### Calculated maximum gap near the Fermi level and defect formation energy for point defects in crystals that contain barium

The following table gives the maximum gap near the Fermi level and defect formation energy of 16 point defects in crystals that contain barium. The values are results of PBE calculations carried out in Quantum ESPRESSO.

| crystal | crystal structure | defect | max. gap near the Fermi level (eV) | defect formation energy (eV) |
|---|---|---|---|---|
| Ba2Sr2RuMoO8 | Amm2 | Ba vacancy (site 1 of 2), cell of 27 atoms | 0.3 | 4.3 |
| BaSnO3 | Cmmm | O vacancy (site 2 of 2), −1.2% biaxial strain in the (110) plane, cell of 29 atoms | 0.6 | 3.6 |
| Ba2Zr2N3F3 | P-4m2 | F vacancy (4-fold site), cell of 29 atoms | 0.7 | 5.9 |
| Ba3ZrSnO7 | I4mm | O vacancy (next to 1 Sn), cell of 23 atoms | 1.0 | 4.3 |
| BaPdF4 | I4/mcm | Ba vacancy, cell of 23 atoms | 1.5 | 9.7 |
| Ba3Se2S | P-6m2 | Se interstitial, cell of 37 atoms | 1.6 | 0.4 |
| Ba2ScTaO6 | Pmm2 | H interstitial, cell of 31 atoms | 1.8 | 0.9 |
| BaSrTi2O6 | Amm2 | O interstitial, cell of 31 atoms | 2.0 | 1.7 |
| Ba2ZrTiO6 | P4mm | O vacancy (next to 2 Zr), cell of 29 atoms | 2.2 | 6.5 |
| BaTiO3 | Amm2 | O interstitial, cell of 31 atoms | 2.3 | 1.6 |
| Ba2HfTiO6 | Amm2 | Li interstitial, cell of 31 atoms | 2.5 | 1.2 |
| Ba2YNbO6 | Fm-3m | Y-on-Ba antisite, cell of 30 atoms | 2.9 | 2.3 |
| BaSrHf2O6 | P4/mmm | Li interstitial, cell of 31 atoms | 3.7 | 2.5 |
| BaCl2 | Pnma | Cl vacancy (12-fold site), cell of 23 atoms | 4.0 | 0.4 |
| BaF2 | fluorite | Li interstitial, cell of 25 atoms | 6.0 | 2.3 |
| BaSrF4 | R-3m | Sr vacancy, cell of 23 atoms | 6.9 | 13.4 |

A mean defect formation energy of 7.8 eV is found for the 4 crystals that contain fluorine, and of 2.5 eV for the rest. No clear relation between the maximum gap near the Fermi level and the defect formation energy appears in this table. Each defect is neutral, and its energy is referred to the pure elements as the source or sink of atoms.